# Calculated density of states near the Fermi level and energy above the bulk for single layers

The table lists density of states near the Fermi level and energy above the bulk for 11 single layers. All values were calculated with LDA in CP2K 2026.2.

| crystal | DOS within 0.2 eV of the Fermi level (states/eV per atom) | energy above the bulk (J/m²) |
|---|---|---|
| YCI | 0.26 | 0.133 |
| SiTe2 | 0.43 | 0.196 |
| YZrCl2 | 0.97 | 0.197 |
| CuTe | 0.33 | 0.211 |
| CuSe | 0.39 | 0.254 |
| CoNiAsI | 0.86 | 0.346 |
| TiVMo2Te8 | 0.56 | 0.377 |
| MoS2 | 0.44 | 0.378 |
| GePbTeC | 0.21 | 0.390 |
| VMoS4 | 0.50 | 0.421 |
| SbP2 | 0.30 | 0.662 |

SbP2 has the highest energy above the bulk, at 0.662 J/m². YCI has the lowest, at 0.133 J/m². Is energy above the bulk related to density of states near the Fermi level in this table? Not in any clear way.